This table collects PBE results for the mean nearest-neighbour distance and minimum direct gap of 7 films that contain tin. I performed the calculations with VASP.

```
crystal,crystal structure,film,mean nearest-neighbour distance (Å),minimum direct gap (eV)
CdSnP2(11-20),R3m,4.2 Å,2.476,1.4
CdSnO3(001),C2/m,7.2 Å,2.071,1.3
TiSnO4(100),Cmmm,10.0 Å,1.958,1.0
CsRbSnBr6(110),F-43m,11.8 Å,2.894,1.5
SnO2(100),Pbcn,7.2 Å,2.031,1.3
Cs2SnI4Br2(110),Imm2,6.9 Å,3.025,0.9
Sr2ZrSnO6(100),I4/m,5.8 Å,2.104,3.0
```

I find no clear relation between the mean nearest-neighbour distance and the minimum direct gap in this set. Of all entries, Sr2ZrSnO6(100) has the largest minimum direct gap (3.0 eV) and Cs2SnI4Br2(110) the smallest (0.9 eV). A nearly identical mean nearest-neighbour distance (2.071 Å for CdSnO3(001), 2.104 Å for Sr2ZrSnO6(100)) does not imply a similar minimum direct gap: the values are 1.3 eV and 3.0 eV.